Listing of density of states near the Fermi level and work function for films with (11-20) faces

Below are 9 films with (11-20) faces with their density of states near the Fermi level and work function, each calculated in SIESTA using revPBE. Structure relaxation precedes these calculations and uses PBEsol.

| crystal | crystal structure | film | DOS within 0.2 eV of the Fermi level (states/eV per atom) | work function (eV) |
|---|---|---|---|---|
| HfWN2(11-20) | P-6m2 | 5.8 Å | 0.65 | 3.621 |
| CoNiPd(11-20) | P3m1 | 5.2 Å | 1.16 | 4.075 |
| ZrHfN2(11-20) | P-6m2 | 6.3 Å | 0.56 | 3.087 |
| VSnH(11-20) | P-6m2 | 4.9 Å | 0.68 | 3.387 |
| HfMoN2(11-20) | P-6m2 | 5.9 Å | 0.64 | 3.448 |
| LiMoO2(11-20) | R-3m | 4.1 Å | 0.49 | 2.659 |
| MgCu3(11-20) | R-3m | 8.1 Å | 0.34 | 3.209 |
| Hf4CN3(11-20) | R-3m | 6.4 Å | 0.43 | 2.842 |
| NbAlMo(11-20) | P3m1 | 11.3 Å | 0.74 | 4.009 |

The work function ranges from 2.659 eV for LiMoO2(11-20) to 4.075 eV for CoNiPd(11-20). Sorting by work function roughly sorts by density of states near the Fermi level too: the larger the work function, the higher the density of states near the Fermi level, on the whole. Compare MgCu3(11-20) with LiMoO2(11-20): the work function of MgCu3(11-20) is larger at 3.209 eV (against 2.659 eV), but its density of states near the Fermi level of 0.34 states/eV per atom is lower than the 0.49 states/eV per atom of LiMoO2(11-20).